# Calculated density and volume per atom of crystals that contain ruthenium

I ran PBE calculations in the unnamed code for 10 crystals that contain ruthenium, and the table gives the resulting density and volume per atom.

| crystal | structure | density (g/cm³) | volume per atom (Å³) |
|---|---|---|---|
| TaRu4 | P6_3/mmc | 13.2 | 14.7 |
| Ru3C | P6_3/mmc | 10.1 | 13.0 |
| Hf2Ru | cubic Laves | 13.0 | 19.5 |
| LiRu3Os | P4mm | 9.9 | 16.8 |
| Ir5Ru | P-3m1 | 20.4 | 14.4 |
| LiRu | CsCl type | 7.4 | 12.1 |
| RuSi | P2_13 | 8.1 | 13.3 |
| Al3Ru | P6/mmm | 4.4 | 17.0 |
| Na2Ru | R3m | 4.2 | 19.5 |
| Ru3C2 | P-3m1 | 9.7 | 11.2 |

- At the upper end of the density values is Ir5Ru with 20.4 g/cm³. At the lower end is Na2Ru with 4.2 g/cm³.
- The volume per atom does not follow the density in any recognisable pattern here.
- The density follows directly from two quantities, the mean atomic mass and the volume per atom: it is their ratio, and with u and Å³ as units a factor of 1.6605 converts it to g/cm³.
- With densities of 13.2 g/cm³ and 13.0 g/cm³, TaRu4 and Hf2Ru hardly differ in this respect, whereas their volumes per atom of 14.7 Å³ and 19.5 Å³ do.